The table lists the maximum shift of a host atom and defect formation energy of 12 point defects in crystals that contain iridium, all calculated with PET-OMat-S in UPET.

\begin{tabular}{lrrrr}
\hline
crystal & crystal structure & defect & max. shift of a host atom (Å) & defect formation energy (eV) \\
\hline
Al4RhIr & I4/mmm & N interstitial, cell of 25 atoms & 0.250 & -0.977 \\
CoIrSi4 & P4/mmm & Co interstitial, cell of 25 atoms & 0.098 & -0.610 \\
IrBiO4 & C2/c & Bi vacancy, cell of 35 atoms & 0.227 & 4.362 \\
CuIr & R-3m & Ir vacancy, cell of 31 atoms & 0.072 & 1.878 \\
Ti3Ir3Si2Ge & P-6 & Ir-on-Si antisite (next to 6 Ir and 3 Ti), cell of 27 atoms & 0.465 & 1.252 \\
Al4CoIr2 & R-3m & Al interstitial, cell of 29 atoms & 0.191 & -0.045 \\
Al4CuIr & I422 & B interstitial, cell of 25 atoms & 0.426 & 0.741 \\
PtIrMo6 & Pm-3 & Ir vacancy, cell of 31 atoms & 0.043 & 3.385 \\
Al3NiPtIr & P4mm & Ni-on-Al antisite (next to 5 Al, 4 Ni and 4 Pt), cell of 24 atoms & 0.079 & 0.949 \\
FeIr3 & Cu3Au type & N interstitial, cell of 33 atoms & 0.124 & 1.982 \\
Al5Rh4Ir & P4/m & Ir-on-Rh antisite, cell of 30 atoms & 0.008 & 0.248 \\
Al4CuPtIr2 & Pm & Cu-on-Pt antisite, cell of 32 atoms & 0.074 & 1.136 \\
\hline
\end{tabular}

Ordering the crystals by maximum shift of a host atom does not bring the defect formation energy into any recognisable order. Averaged over the 3 crystals that contain platinum, the maximum shift of a host atom is 0.065 Å, against 0.207 Å for the others. The Ir-on-Si antisite in Ti3Ir3Si2Ge shows the largest maximum shift of a host atom in the table (0.465 Å), the Ir-on-Rh antisite in Al5Rh4Ir the smallest (0.008 Å).